### Films with (101) faces that contain indium: work function, surface energy and band gap

Listed below are 6 films with (101) faces that contain indium together with their work function, surface energy and band gap, as obtained from calculations with PBEsol in VASP.

```
crystal,crystal structure,film,work function (eV),surface energy (J/m²),band gap (eV)
ZnIn2(101),I4/mcm,8.4 Å,4.1,0.58,0.0
InBi(101),P4/nmm,10.4 Å,4.0,0.39,0.0
In(101),I4/mmm,8.1 Å,3.9,0.41,0.0
In2Ag(101),I4/mcm,4.3 Å,4.2,0.71,0.0
InTe(101),I4/mcm,10.8 Å,4.3,0.42,0.0
In2Ni(101),I4/mcm,10.3 Å,4.3,0.87,0.0
```

The data suggest that work function and surface energy are linked, in the sense that a higher surface energy is mostly found together with a larger work function. Against this tendency, InTe(101) has a larger work function than In2Ag(101) (4.3 eV and 4.2 eV) but a lower surface energy (0.42 J/m² and 0.71 J/m²). The highest surface energy in the table belongs to In2Ni(101) (0.87 J/m²), whereas the lowest surface energy is found for InBi(101) (0.39 J/m²).